**Formation energy and shear modulus of crystals that contain molybdenum**

Calculated values of the formation energy and shear modulus follow for 19 crystals that contain molybdenum. The method is PBEsol, and the program is GPAW.

\begin{tabular}{lrrr}
\hline
crystal & structure & formation energy (eV/atom) & shear modulus (GPa) \\
\hline
Sr2CaMoO6 & Fm-3m & -2.68 & 35 \\
Nb3Mo & Fm-3m & -0.06 & 38 \\
TiTaMo & P3m1 & -0.09 & 64 \\
CoMoSi4 & Cmmm & -0.28 & 80 \\
HfMoAs4 & Cm & -0.52 & 87 \\
TiMo3 & Cmmm & -0.07 & 94 \\
NbMo3 & Cmmm & -0.06 & 110 \\
TaMo2 & I4/mmm & -0.17 & 117 \\
TaMo7 & P4/mmm & -0.07 & 123 \\
Mo2AsP & Pmm2 & -0.52 & 125 \\
ZrMoN2 & P4/mmm & -1.10 & 129 \\
TaW2Mo & Pmmm & -0.11 & 129 \\
PtWMo2 & P4/mmm & -0.08 & 131 \\
MoSi2 & P6\_222 & -0.57 & 159 \\
NbMoSi4 & Cmmm & -0.57 & 159 \\
Co3Mo & Cu3Au type & -0.05 & 160 \\
WMoSi2Ge2 & P4/mmm & -0.32 & 170 \\
MoB2 & P6/mmm & -0.35 & 171 \\
WMoSi4 & Cmmm & -0.52 & 194 \\
\hline
\end{tabular}

The highest shear modulus belongs to WMoSi4 (194 GPa), the lowest shear modulus to Sr2CaMoO6 (35 GPa). Between the formation energy and the shear modulus there is no clear relation in this data. Mean shear modulus: 156 GPa for the 4 crystals that contain tungsten, 110 GPa for the rest.